For each of 10 zirconium-doped crystals, the substitution energy and gap between filled and empty levels were calculated with PBE, using Quantum ESPRESSO, and are entered in the table.

| crystal | crystal structure | defect | substitution energy (eV) | gap between filled and empty levels (eV) |
|---|---|---|---|---|
| K2TaNbO6 | R3m | Zr-doped, cell of 40 atoms | 0.245 | 0.000 |
| YTaO4 | P2/c | Zr-doped, cell of 24 atoms | 2.488 | 0.000 |
| YSc2AlN4 | P2/m | Zr-doped, cell of 32 atoms | −0.976 | 0.000 |
| AlGaIn2O6 | P-6m2 | Zr-doped, cell of 30 atoms | −3.745 | 0.000 |
| Nb6AsP5 | Cm | Zr-doped, cell of 36 atoms | −0.342 | 0.000 |
| PbTiO3 | P4mm | Zr-doped, cell of 30 atoms | −0.625 | 2.106 |
| Ba2SrTi3O9 | P4mm | Zr-doped, cell of 30 atoms | −0.858 | 2.411 |
| MgTiB2O6 | R-3 | Zr-doped, cell of 40 atoms | −1.079 | 2.811 |
| HfGeO4 | I4_1/a | Zr-doped, cell of 24 atoms | 0.205 | 3.989 |
| Hf3GeO8 | P-43m | Zr-doped, cell of 24 atoms | 0.219 | 4.005 |

Between the substitution energy and the gap between filled and empty levels there is no clear connection in this set.

Note on defects: neutral, and energies for atoms swapped with the pure elements.